Below are 13 point defects in crystals that contain antimony with their maximum shift of a host atom, outward shift of the neighbours and defect formation energy. Every value comes from a MACE-MPA-0 calculation in MACE 0.3.16.

| crystal | crystal structure | defect | max. shift of a host atom (Å) | mean outward shift of neighbours (Å) | defect formation energy (eV) |
|---|---|---|---|---|---|
| RuSbAs | Pmn2_1 | As vacancy, −1% biaxial strain in the (010) plane, cell of 23 atoms | 0.27 | 0.010 | 3.2 |
| AlIn5Sb6 | Pmm2 | In-on-Sb antisite (site 3 of 4), cell of 24 atoms | 0.06 | -0.030 | 0.9 |
| In2SbP | P3m1 | In-on-Sb antisite (site 2 of 2), cell of 32 atoms | 0.11 | -0.042 | 0.9 |
| In6Sb2As3P | P3m1 | As-on-In antisite (site 1 of 6), cell of 36 atoms | 0.20 | -0.117 | 0.3 |
| GaIn4SbAs4 | R3m | Ga-on-In antisite (site 1 of 4), cell of 30 atoms | 0.16 | -0.124 | -0.1 |
| Al2SbAs | P3m1 | As-on-Sb antisite (site 3 of 3), cell of 48 atoms | 0.20 | -0.151 | -0.7 |
| GeSb2Te4 | – | Te vacancy (next to 3 Ge and 3 Sb), sheet, cell of 27 atoms | 0.60 | -0.185 | 1.3 |
| Al5GaSb4As2 | C2 | Al vacancy (site 5 of 5), cell of 35 atoms | 0.38 | -0.207 | 1.9 |
| Al4SbAs3 | Cm | Al vacancy (site 4 of 4), +1.2% biaxial strain in the (10-10) plane, cell of 31 atoms | 0.37 | -0.229 | 2.4 |
| Ga2InSb3 | I-4m2 | Ga vacancy, cell of 29 atoms | 0.27 | -0.253 | 1.4 |
| SrHfCu2Sb4 | P4mm | Sb vacancy (site 2 of 3), cell of 31 atoms | 0.52 | -0.509 | 0.7 |
| Al3Sb2As | Imm2 | Sb vacancy, cell of 29 atoms | 0.73 | -0.600 | 2.8 |
| Ga3Sb2P | P3m1 | Sb vacancy (site 3 of 4), cell of 35 atoms | 2.97 | -0.802 | 2.0 |

Of all entries, the Sb vacancy in Ga3Sb2P shows the largest maximum shift of a host atom and the In-on-Sb antisite in AlIn5Sb6 the smallest maximum shift of a host atom. There is a tendency for the maximum shift of a host atom to be smaller in crystals whose outward shift of the neighbours is larger.

Compare the As vacancy in RuSbAs with the Ga-on-In antisite in GaIn4SbAs4: a larger outward shift of the neighbours for the As vacancy in RuSbAs (0.010 Å against -0.124 Å) comes with a larger maximum shift of a host atom (0.27 Å against 0.16 Å). Another exception: the Te vacancy in GeSb2Te4 has a larger outward shift of the neighbours than the Ga vacancy in Ga2InSb3 (-0.185 Å against -0.253 Å), yet its maximum shift of a host atom is larger, 0.60 Å compared with 0.27 Å. For the maximum shift of a host atom, the mean is 1.09 Å over the 3 crystals that contain phosphorus and 0.36 Å over all others. Each defect is neutral. Atoms removed or added are exchanged with the pure elements, and the energies refer to this exchange.